## Point defects in crystals that contain selenium: change in volume per atom and density of states near the Fermi level

This entry holds the change in volume per atom and density of states near the Fermi level of 12 point defects in crystals that contain selenium, as calculated with PBE+D3(BJ) in VASP.

| crystal | crystal structure | defect | change in volume (%) | DOS within 0.4 eV of the Fermi level (states/eV per atom) |
|---|---|---|---|---|
| NbWSeS3 | P3m1 | Bi-doped, cell of 24 atoms | 3.9 | 0.3 |
| V2TeSeS2 | P3m1 | 12.5% Sc | 2.4 | 0.6 |
| Pt3Te2Se4 | P3m1 | Hf-doped, cell of 36 atoms | 2.3 | 0.3 |
| TaMoSe2S2 | P3m1 | Te-doped, cell of 24 atoms | 1.4 | 0.4 |
| HfTi4Se10 | P-3m1 | Ta-doped, cell of 45 atoms | 0.2 | 0.3 |
| NbWSe2S2 | P-6m2 | Br-doped, cell of 24 atoms | 0.2 | 0.5 |
| Ga2Hg2TeSe3 | P3m1 | 12.5% Cd | -0.1 | 0.4 |
| NbMo3Se4S4 | P3m1 | Br-doped, cell of 36 atoms | -0.4 | 0.3 |
| HfMoSe4 | P-3m1 | 4.17% Sb | -0.5 | 0.3 |
| VMoSe3S | P3m1 | 8.33% P, −1% biaxial strain in the (0001) plane | -1.3 | 0.5 |
| TaWSe4 | P-6m2 | Cl-doped, +0.5% biaxial strain in the (0001) plane, cell of 24 atoms | -1.4 | 0.4 |
| WSnSe4 | P-6m2 | V-doped, cell of 24 atoms | -2.3 | 0.3 |

Across these crystals, the density of states near the Fermi level does not follow the change in volume per atom in any obvious way. Bi-doped NbWSeS3 has the largest change in volume per atom here, at 3.9 %, and V-doped WSnSe4 the smallest, at -2.3 %.